### Results for crystals of space group R3: minimum optical phonon frequency and elastic constant C33

This table gives the minimum optical phonon frequency and elastic constant C33 for 13 crystals of space group R3. The values come from calculations with PBEsol, done in VASP. The mean atomic mass follows directly from the formula. No calculation is needed for it.

```
crystal    min. optical phonon at Γ (cm⁻¹)  C33 (GPa)  mean atomic mass (u)
Li7VO6                               177.3        171                    14
Al3InO6                              175.8        355                    29
Mg2HfTiO6                            168.4        240                    37
AlGa3O6                              165.2        367                    33
LuAlGa2O6                            140.2        272                    44
Sc2TiBiO6                             88.1        173                    44
Sc2AlGaS6                             82.3        121                    38
AlGa3S6                               81.9        164                    43
ScAlGa2S6                             80.4        146                    40
Sc2GaInS6                             77.7        119                    47
CsCdP3O6                              64.5        136                    39
AlGa3Se6                              59.2        125                    71
Ag3SBr                                54.9         69                    87
```

Most crystals with a higher elastic constant C33 also have a higher minimum optical phonon frequency. The rule is not strict. The tendency fails for AlGa3O6 and Li7VO6. Of the two, AlGa3O6 has the higher elastic constant C33, with 367 GPa against 171 GPa. But the minimum optical phonon frequency of AlGa3O6 is lower: 165.2 cm⁻¹ against 177.3 cm⁻¹.